Computed lattice parameter c, mean nearest-neighbour distance, bulk modulus and shear modulus for crystals of space group P1 that contain nitrogen

Listed below are 6 crystals of space group P1 that contain nitrogen together with their lattice parameter c, mean nearest-neighbour distance, bulk modulus and shear modulus. These values were obtained from calculations with MACE-MPA-0+D3(BJ) performed in MACE.

\begin{tabular}{lrrrr}
\hline
crystal & c (Å) & mean nearest-neighbour distance (Å) & bulk modulus (GPa) & shear modulus (GPa) \\
\hline
Si3GeN4O2 & 5.301 & 1.69 & 98.07 & 79.10 \\
SiGe3N4O2 & 5.447 & 1.74 & 89.86 & 61.14 \\
ZrTiSi2N4O2 & 5.587 & 1.72 & 93.74 & 44.10 \\
SiGe2PbN4O2 & 5.656 & 1.77 & 62.90 & 35.73 \\
Ti2SiGeN4O2 & 5.664 & 1.75 & 52.96 & 32.58 \\
Y2AlGa2InN6 & 5.964 & 1.99 & 145.73 & 52.16 \\
\hline
\end{tabular}

The lattice parameter c and the mean nearest-neighbour distance tended to rise together: where the lattice parameter c was larger, the mean nearest-neighbour distance was usually larger as well. This did not hold for ZrTiSi2N4O2 and SiGe3N4O2. The lattice parameter c of ZrTiSi2N4O2, 5.587 Å, exceeded that of SiGe3N4O2, 5.447 Å, but the mean nearest-neighbour distance of ZrTiSi2N4O2 was smaller, at 1.72 Å against 1.74 Å. Among these crystals, Si3GeN4O2 had the smallest lattice parameter c (5.301 Å) and Y2AlGa2InN6 the largest (5.964 Å).